Table of effective hole mass and minimum direct gap, crystals of two elements

Set: 7 crystals of two elements. Quantities: effective hole mass and minimum direct gap. Source: r2SCAN calculations in GPAW. The crystal structures were relaxed beforehand with PBE. The column of mean atomic mass needs no calculation. The formula fixes it.

| crystal | structure | hole mass (mₑ) | minimum direct gap (eV) | mean atomic mass (u) |
|---|---|---|---|---|
| CdTe | wurtzite | 0.2 | 1.1 | 120.0 |
| Si11Ge | Cm | 0.2 | 1.3 | 31.8 |
| Si7Ge3 | Cm | 0.2 | 1.0 | 41.4 |
| GeSe2 | I-42d | 0.5 | 2.1 | 76.9 |
| TiO2 | I4_1/amd | 1.5 | 2.8 | 26.6 |
| SnSe2 | I-42d | 0.6 | 1.7 | 92.2 |
| Ta2O5 | Cmmm | 2.2 | 3.2 | 63.1 |

A larger effective hole mass usually goes with a larger minimum direct gap in this table. Not all pairs follow the trend. SnSe2 has a larger effective hole mass than GeSe2 (0.6 mₑ vs. 0.5 mₑ). Its minimum direct gap is smaller, though: 1.7 eV vs. 2.1 eV. Split the table by whether the crystals contain germanium. The 3 that do have a mean effective hole mass of 0.3 mₑ. The others have 1.1 mₑ.